**Crystals that contain oxygen: density, band gap and maximum zone-centre phonon frequency without LO shift**

Below are 9 crystals that contain oxygen with their density, band gap and maximum zone-centre phonon frequency without LO shift. The values come from r2SCAN calculations in the unnamed code.

| crystal | density (g/cm³) | band gap (eV) | max. phonon at Γ, no LO shift (cm⁻¹) |
|---|---|---|---|
| ThGeO4 (I4_1/a) | 7.99 | 4.880 | 773.7 |
| Hf2SiGeO8 (I-4m2) | 7.24 | 5.688 | 987.6 |
| Zn2GaIn3O8 (R-3m) | 6.59 | 2.063 | 624.3 |
| ZrSO (P4/nmm) | 5.60 | 1.189 | 570.3 |
| SiO2 (rutile) | 4.27 | 6.512 | 957.4 |
| Lu2O3 (C2/m) | 10.21 | 4.376 | 639.7 |
| ScAl2InO6 (P-3m1) | 4.85 | 3.654 | 794.7 |
| AlGaCO (R3m) | 4.31 | 0.000 | 710.4 |
| MnSnO3 (R-3) | 6.12 | 0.689 | 609.4 |

Where the band gap is larger, the maximum zone-centre phonon frequency without LO shift is mostly higher too. Zn2GaIn3O8 and AlGaCO go against this: Zn2GaIn3O8 has the larger band gap (2.063 eV against 0.000 eV), yet its maximum zone-centre phonon frequency without LO shift is lower (624.3 cm⁻¹ against 710.4 cm⁻¹). Of all the entries, Hf2SiGeO8 has the highest maximum zone-centre phonon frequency without LO shift, at 987.6 cm⁻¹. The lowest is that of ZrSO, at 570.3 cm⁻¹.